Table of density, transverse speed of sound, Poisson's ratio and mean nearest-neighbour distance for crystals that contain strontium

The table holds calculated density, transverse speed of sound, Poisson's ratio and mean nearest-neighbour distance. It covers 9 crystals that contain strontium. The calculations used r2SCAN in VASP.

```
crystal              density (g/cm³)  transverse speed of sound (km/s)  Poisson's ratio  mean nearest-neighbour distance (Å)
SrSi2 (P4_132)                   3.4                             3.209             0.27                                 2.68
SrHg2 (P6/mmm)                   9.4                             1.288             0.31                                 3.10
Sr2NbAlO6 (Fm-3m)                5.5                             4.623             0.24                                 2.09
SrAl2 (cubic Laves)              3.3                             3.512             0.19                                 3.09
Sr2InSbO6 (P4/mmm)               6.1                             3.539             0.28                                 2.15
SrCaO2 (P-3m1)                   4.3                             3.999             0.23                                 2.49
SrNb2PbO6 (Fm-3m)                7.2                             2.935             0.35                                 2.19
BaSrPb4 (P2_1/m)                 8.0                             1.447             0.28                                 3.20
BaSrCl4 (P4/mmm)                 3.3                             2.049             0.32                                 3.08
```

There is a negative tendency. Where the Poisson's ratio is higher, the transverse speed of sound is mostly lower. Compare Sr2NbAlO6 and SrAl2. The Poisson's ratio of Sr2NbAlO6 is higher: 0.24 against 0.19. But its transverse speed of sound is higher: 4.623 km/s against 3.512 km/s. Likewise, the Poisson's ratio of SrNb2PbO6, 0.35, is higher than that of SrHg2, 0.31. The transverse speed of sound of SrNb2PbO6 is higher, however: 2.935 km/s compared with 1.288 km/s. The highest Poisson's ratio belongs to SrNb2PbO6, at 0.35. The lowest Poisson's ratio belongs to SrAl2, at 0.19.